VASP 6.6.1 calculations at the r2SCAN level gave the volume per atom and density of the 19 crystals of space group P3m1 listed here. No calculation enters the mean atomic mass, which follows from the formula.

| crystal | volume per atom (Å³) | mean atomic mass (u) | density (g/cm³) |
|---|---|---|---|
| Ta2W4CN5 | 10.4 | 98.3 | 15.7 |
| Ti2TaW3 | 16.4 | 138.0 | 14.0 |
| In3Ni2Au3Pd4 | 16.2 | 123.2 | 12.6 |
| CoAuSn2 | 19.4 | 123.3 | 10.5 |
| ZrHfSO | 14.7 | 79.4 | 9.0 |
| Zn2CdHg3O6 | 15.3 | 78.4 | 8.5 |
| In3Tl5Te4 | 34.6 | 156.4 | 7.5 |
| Ge3Pb | 27.1 | 106.3 | 6.5 |
| AlCo2SiGe | 12.6 | 49.1 | 6.5 |
| ZnHgTeS | 27.3 | 106.4 | 6.5 |
| LaBiTe2F2 | 27.5 | 106.8 | 6.5 |
| TiAl3Pt | 17.2 | 64.8 | 6.3 |
| Zr2HfSiC4 | 14.8 | 54.6 | 6.1 |
| ZrTi2CN2 | 10.7 | 37.8 | 5.9 |
| Ga5InSb4As2 | 27.8 | 91.7 | 5.5 |
| ZrNb3Si2C6 | 13.3 | 41.5 | 5.2 |
| Mn2Cd4Se3S3 | 26.1 | 74.4 | 4.7 |
| Al3Ga3PN5 | 12.2 | 32.6 | 4.4 |
| GaB2P3 | 14.3 | 30.7 | 3.6 |

As a rule, a larger volume per atom goes with a higher mean atomic mass in this table. One exception: Ga5InSb4As2 has a larger volume per atom than Ti2TaW3 (27.8 Å³ against 16.4 Å³), while its mean atomic mass is lower (91.7 u against 138.0 u). Zr2HfSiC4 and Ta2W4CN5 also deviate. The volume per atom of Zr2HfSiC4 is larger (14.8 Å³ against 10.4 Å³), but its mean atomic mass, 54.6 u, is lower than the 98.3 u of Ta2W4CN5.